### Minimum direct gaps across crystals that contain bromine, computed values

The values in the table are computed ones: the minimum direct gaps of 8 crystals that contain bromine, from HSE06@PBE runs in GPAW. We did not relax the structures with the same method. They had been relaxed with PBEsol before these calculations. We list the mean atomic mass as well, but it is fixed by the formula and not computed in these runs.

| crystal | minimum direct gap (eV) | mean atomic mass (u) |
|---|---|---|
| Cs2SnI3Br3 (Fmm2) | 1.074 | 111.66 |
| In3Br2Cl (P-6m2) | 1.454 | 89.95 |
| NaBr2Cl (P4/mmm) | 2.437 | 54.56 |
| PbBrF (P4/nmm) | 3.430 | 102.03 |
| RbAlBr4 (P2_1/c) | 3.864 | 72.01 |
| Cs3RbIBrCl2 (P4/mmm) | 5.170 | 95.24 |
| KBrO4 (I4_1/a) | 5.194 | 30.50 |
| K3Br2Cl (P-6m2) | 5.606 | 52.09 |

The minimum direct gap spans the range from 1.074 eV for Cs2SnI3Br3 to 5.606 eV for K3Br2Cl. There is a tendency in the table: a higher mean atomic mass mostly comes with a smaller minimum direct gap. Compare Cs3RbIBrCl2 with NaBr2Cl. Although Cs3RbIBrCl2 has a higher mean atomic mass (95.24 u versus 54.56 u), its minimum direct gap is larger (5.170 eV versus 2.437 eV).